For 10 crystals of four elements, the table gives the volume per atom, density of states near the Fermi level and formation energy. The calculations used PBEsol as implemented in VASP. Unlike the other columns, the mean atomic mass comes from the formula, not from the calculations.

| crystal | volume per atom (Å³) | mean atomic mass (u) | DOS within 0.2 eV of the Fermi level (states/eV per atom) | formation energy (eV/atom) |
|---|---|---|---|---|
| BaTiCuH6 (F-43m) | 11.966 | 28 | 0.9 | -0.04 |
| TaNbVN3 (Amm2) | 9.948 | 61 | 0.1 | -1.33 |
| LuYMgOs (F-43m) | 20.651 | 120 | 0.6 | -0.16 |
| MgZrGaRu (F-43m) | 16.602 | 72 | 0.6 | -0.32 |
| ZrNbSn2O6 (Pmm2) | 13.868 | 52 | 0.2 | -2.26 |
| MnFeBi2O6 (R-3) | 11.552 | 62 | 0.4 | -1.40 |
| PdIr3SiGe3 (Pm) | 15.201 | 116 | 0.3 | -0.49 |
| Ti2Ru3MoSi3 (Amm2) | 13.936 | 64 | 0.8 | -0.71 |
| BaHg2AsP (P4mm) | 29.279 | 129 | 0.1 | -0.31 |
| Ga2BSb2As (Imm2) | 22.750 | 78 | 0.1 | 0.11 |

BaHg2AsP has the largest volume per atom, at 29.279 Å³, and TaNbVN3 the smallest, at 9.948 Å³. There is a tendency for the volume per atom to increase with the mean atomic mass. For TaNbVN3 and BaTiCuH6 the order is not as expected. TaNbVN3 has a higher mean atomic mass (61 u against 28 u) and a smaller volume per atom (9.948 Å³ against 11.966 Å³).